We calculated the density of states near the Fermi level and work function of 6 films with (110) faces with r2SCAN+rVV10 in the unnamed code, and the results are listed below. Before these calculations, all structures were relaxed with PBEsol.

| crystal | crystal structure | film | DOS within 0.2 eV of the Fermi level (states/eV per atom) | work function (eV) |
|---|---|---|---|---|
| FeNi2(110) | I4/mmm | 5.2 Å | 0.9 | 4.8 |
| NiPd(110) | P4/mmm | 7.5 Å | 1.2 | 5.0 |
| MnCo2Si(110) | Heusler | 7.9 Å | 0.5 | 4.7 |
| CoNiRuGe6(110) | Imm2 | 9.8 Å | 0.6 | 4.9 |
| Pt(110) | fcc | 15.2 Å | 1.7 | 5.4 |
| FeNi(110) | P4/mmm | 8.7 Å | 0.7 | 4.7 |

On the whole, crystals with a larger work function also have a higher density of states near the Fermi level, though not every pair follows this. Not every crystal fits, though. CoNiRuGe6(110) has a larger work function than FeNi2(110) (4.9 eV against 4.8 eV), yet a lower density of states near the Fermi level (0.6 states/eV per atom against 0.9 states/eV per atom).